### Volume per atom, band gap and minimum optical phonon frequency in a set of crystals of space group C2 that contain tin

This table presents the volume per atom, band gap and minimum optical phonon frequency of 7 crystals of space group C2 that contain tin. The values were computed with r2SCAN using the unnamed plane-wave code.

```
crystal,volume per atom (Å³),band gap (eV),min. optical phonon at Γ (cm⁻¹)
Si2GeSnO8,15.11,4.2,69
Si5Ge6Sn,22.38,0.7,82
Ag5Sn,18.24,0.0,64
Sn2CO6,11.97,2.0,81
Cd2Sn2AsP3,26.19,0.6,55
Si5Sn7,28.31,0.4,53
Sn3CO8,12.25,1.8,67
```

The volume per atom is largest for Si5Sn7, with 28.31 Å³, and smallest for Sn2CO6, with 11.97 Å³. As a rule, those crystals whose band gap is larger have a volume per atom that is smaller. An exception is Cd2Sn2AsP3 compared with Ag5Sn. Its band gap is larger: 0.6 eV versus 0.0 eV. Its volume per atom is larger: 26.19 Å³ versus 18.24 Å³.